Below you find the c-axis product of resistivity and mean free path, minimum optical phonon frequency and Drude plasma energy of 12 crystals that contain silver. None of these values were measured. They were calculated with PBEsol in the unnamed code. The average atomic mass is given for reference. It follows from the formula of each crystal.

```json
[
  {"crystal": "Al3AgPtRh", "structure": "P4mm", "mean atomic mass (u)": 81.1, "c-axis product of resistivity and mean free path (×10⁻¹⁶ Ω m²)": 22.382, "min. optical phonon at Γ (cm⁻¹)": 64, "Drude plasma energy (eV)": 5.27},
  {"crystal": "TiCuAgRu", "structure": "I-4m2", "mean atomic mass (u)": 80.1, "c-axis product of resistivity and mean free path (×10⁻¹⁶ Ω m²)": 20.045, "min. optical phonon at Γ (cm⁻¹)": 140, "Drude plasma energy (eV)": 2.72},
  {"crystal": "Cu2AgRu", "structure": "I-4m2", "mean atomic mass (u)": 84.0, "c-axis product of resistivity and mean free path (×10⁻¹⁶ Ω m²)": 13.253, "min. optical phonon at Γ (cm⁻¹)": 141, "Drude plasma energy (eV)": 2.86},
  {"crystal": "TiAg3", "structure": "P4/mmm", "mean atomic mass (u)": 92.9, "c-axis product of resistivity and mean free path (×10⁻¹⁶ Ω m²)": 12.203, "min. optical phonon at Γ (cm⁻¹)": 86, "Drude plasma energy (eV)": 5.38},
  {"crystal": "AlNiAg", "structure": "I4mm", "mean atomic mass (u)": 64.5, "c-axis product of resistivity and mean free path (×10⁻¹⁶ Ω m²)": 11.781, "min. optical phonon at Γ (cm⁻¹)": 141, "Drude plasma energy (eV)": 6.64},
  {"crystal": "Ti2AlAg", "structure": "I4/mmm", "mean atomic mass (u)": 57.6, "c-axis product of resistivity and mean free path (×10⁻¹⁶ Ω m²)": 11.692, "min. optical phonon at Γ (cm⁻¹)": 159, "Drude plasma energy (eV)": 4.92},
  {"crystal": "AgRu3", "structure": "P4/mmm", "mean atomic mass (u)": 102.8, "c-axis product of resistivity and mean free path (×10⁻¹⁶ Ω m²)": 9.838, "min. optical phonon at Γ (cm⁻¹)": 113, "Drude plasma energy (eV)": 6.90},
  {"crystal": "Al3Ni2Ag", "structure": "P4/mmm", "mean atomic mass (u)": 51.0, "c-axis product of resistivity and mean free path (×10⁻¹⁶ Ω m²)": 9.326, "min. optical phonon at Γ (cm⁻¹)": 80, "Drude plasma energy (eV)": 7.03},
  {"crystal": "NiCu2Ag", "structure": "P4/mmm", "mean atomic mass (u)": 73.4, "c-axis product of resistivity and mean free path (×10⁻¹⁶ Ω m²)": 8.339, "min. optical phonon at Γ (cm⁻¹)": 131, "Drude plasma energy (eV)": 5.92},
  {"crystal": "AgSn", "structure": "P-3m1", "mean atomic mass (u)": 113.3, "c-axis product of resistivity and mean free path (×10⁻¹⁶ Ω m²)": 8.228, "min. optical phonon at Γ (cm⁻¹)": 21, "Drude plasma energy (eV)": 9.15},
  {"crystal": "Cu2Ag", "structure": "P4/nmm", "mean atomic mass (u)": 78.3, "c-axis product of resistivity and mean free path (×10⁻¹⁶ Ω m²)": 7.826, "min. optical phonon at Γ (cm⁻¹)": 59, "Drude plasma energy (eV)": 7.93},
  {"crystal": "Cu5Ag", "structure": "P4/mmm", "mean atomic mass (u)": 70.9, "c-axis product of resistivity and mean free path (×10⁻¹⁶ Ω m²)": 7.638, "min. optical phonon at Γ (cm⁻¹)": 81, "Drude plasma energy (eV)": 8.48}
]
```

Which crystal has the largest c-axis product of resistivity and mean free path? The answer is Al3AgPtRh, with 22.382 ×10⁻¹⁶ Ω m². The smallest c-axis product of resistivity and mean free path is found for Cu5Ag, with 7.638 ×10⁻¹⁶ Ω m². The c-axis product of resistivity and mean free path and the Drude plasma energy tend to move in opposite directions. Where the c-axis product of resistivity and mean free path is larger, the Drude plasma energy is usually lower. A few crystals may not follow this. Be careful with this trend. For Al3AgPtRh, the c-axis product of resistivity and mean free path is 22.382 ×10⁻¹⁶ Ω m² and the Drude plasma energy is 5.27 eV. For Cu2AgRu, the c-axis product of resistivity and mean free path is 13.253 ×10⁻¹⁶ Ω m² and the Drude plasma energy is 2.86 eV. Here the larger c-axis product of resistivity and mean free path comes with a Drude plasma energy that is higher. A similar c-axis product of resistivity and mean free path does not mean a similar Drude plasma energy. NiCu2Ag has 8.339 ×10⁻¹⁶ Ω m² and AgSn has 8.228 ×10⁻¹⁶ Ω m². Yet their Drude plasma energy values are 5.92 eV and 9.15 eV.